## Calculated band gaps of crystals that contain sulfur

Calculations with PBEsol+D3(BJ) in GPAW were made for 10 crystals that contain sulfur, and the band gaps obtained from them are listed below. All structures used here had first been relaxed with r2SCAN. Unlike the other columns, the mean atomic mass was not calculated but taken from the chemical formula.

```
crystal,structure,band gap (eV),mean atomic mass (u)
InS,Pnma,0.0,73.4
AlGaIn2S5O,Cm,0.5,50.3
SrSnS3,P6_3mc,0.2,60.5
AlAgS2,P6_3/mmc,1.6,49.7
GaInS3,R3c,0.2,56.1
Cu2HgGeS4,Ama2,0.0,66.1
Mg5Cd6HgTe6S6,P31m,0.4,81.4
Cu2HgGeS4,I-42m,0.0,66.1
K5LiS3,P-62m,1.6,33.2
SnBiPS6,R3,0.7,61.2
```

Where the mean atomic mass was higher, the band gap was mostly smaller. One exception was Mg5Cd6HgTe6S6: its mean atomic mass was higher than that of Cu2HgGeS4 (Ama2) (81.4 u against 66.1 u), yet its band gap, 0.4 eV, was larger than the 0.0 eV of Cu2HgGeS4 (Ama2). For AlGaIn2S5O and AlAgS2, the mean atomic mass was almost the same (50.3 u and 49.7 u), while the band gap was not (0.5 eV and 1.6 eV). Averaged over the 3 crystals that contain mercury, the band gap came to 0.1 eV, against 0.7 eV for the remaining crystals.

With PBEsol+D3(BJ), calculated band gaps usually came out smaller than measured values.